The values below are calculated, not measured. They give the mean nearest-neighbour distance and formation energy of 9 crystals that contain fluorine, from LDA runs in VASP 6.6.1.

\begin{tabular}{lrrr}
\hline
crystal & structure & mean nearest-neighbour distance (Å) & formation energy (eV/atom) \\
\hline
BaClF & P4/nmm & 2.781 & -3.50 \\
RbF & rock salt & 2.734 & -2.88 \\
SrF2 & fluorite & 2.458 & -4.21 \\
CsCdF3 & cubic perovskite & 2.379 & -2.65 \\
MoAsF & R3m & 2.275 & -0.99 \\
Cs2TlFeF6 & Fm-3m & 2.240 & -2.54 \\
Li2BiF5 & I4/m & 1.908 & -2.81 \\
KHgCO3F & P-6m2 & 1.767 & -1.69 \\
NaZnCO3F & P-6m2 & 1.611 & -1.95 \\
\hline
\end{tabular}

Crystals with a higher formation energy mostly have a smaller mean nearest-neighbour distance. There are exceptions. Compare MoAsF and Li2BiF5: formation energy -0.99 eV/atom and -2.81 eV/atom, mean nearest-neighbour distance 2.275 Å and 1.908 Å. Here the crystal with the higher formation energy has the larger mean nearest-neighbour distance, against the trend. The formation energy ranges from -4.21 eV/atom for SrF2 to -0.99 eV/atom for MoAsF.